Effective electron mass and minimum direct gap across crystals of space group C2/m

Here are calculated effective electron mass and minimum direct gap for 6 crystals of space group C2/m. The calculations were done with GLLB-SC in GPAW 26.7.0. I used structures that had already been relaxed with PBE+D3(BJ).

<table>
<tr><th>crystal</th><th>electron mass (mₑ)</th><th>minimum direct gap (eV)</th></tr>
<tr><td>MgCdCl4</td><td>0.56</td><td>6.562</td></tr>
<tr><td>CdHgCl4</td><td>0.52</td><td>4.367</td></tr>
<tr><td>Mg2CdCl6</td><td>0.70</td><td>6.746</td></tr>
<tr><td>CdHgBr4</td><td>0.36</td><td>3.464</td></tr>
<tr><td>CdHgI4</td><td>0.46</td><td>2.020</td></tr>
<tr><td>Mg2ZnCl6</td><td>0.71</td><td>7.271</td></tr>
</table>

As a rule, the larger the effective electron mass, the larger the minimum direct gap, although the trend is not strict. One case against the trend: for CdHgI4 the effective electron mass is 0.46 mₑ and the minimum direct gap is 2.020 eV, for CdHgBr4 the effective electron mass is 0.36 mₑ and the minimum direct gap is 3.464 eV. The larger effective electron mass here comes with the smaller minimum direct gap.

Of all entries, Mg2ZnCl6 has the largest effective electron mass, at 0.71 mₑ, and CdHgBr4 has the smallest, at 0.36 mₑ. For the crystals that contain mercury, 3 in all, the effective electron mass averages 0.45 mₑ. For the remaining ones it averages 0.66 mₑ.